# Films that contain sulfur: calculated mean nearest-neighbour distance and electron affinity

We consider 8 films that contain sulfur. Their mean nearest-neighbour distance and electron affinity were calculated at the PBE level with CP2K and are listed in the table.

```
crystal          crystal structure                   film  mean nearest-neighbour distance (Å)  electron affinity (eV)
Ca3Mo3S4O8(001)                  –  8 Å, S at the surface                                1.977                     5.0
Hf3S2O4(001)                     –  8 Å, S at the surface                                2.116                     5.0
Co2SbAsS2(001)                P2_1                  5.7 Å                                2.265                     4.5
AgGaS2(110)                  I-42d                  8.2 Å                                2.326                     4.2
SnS(010)                      Pnma                  6.0 Å                                2.521                     4.2
Cd2SeS(11-20)                  R3m                  4.3 Å                                2.523                     3.9
PbS(110)                 rock salt                  8.5 Å                                2.776                     3.3
Pb6SeS5(100)                  C2/m                 19.2 Å                                2.864                     4.0
```

The mean nearest-neighbour distance and the electron affinity broadly move in opposite directions: a larger mean nearest-neighbour distance usually goes with a smaller electron affinity. Compared with Cd2SeS(11-20), Pb6SeS5(100) has a larger mean nearest-neighbour distance (2.864 Å versus 2.523 Å) but an electron affinity that is larger (4.0 eV versus 3.9 eV), contrary to the general tendency.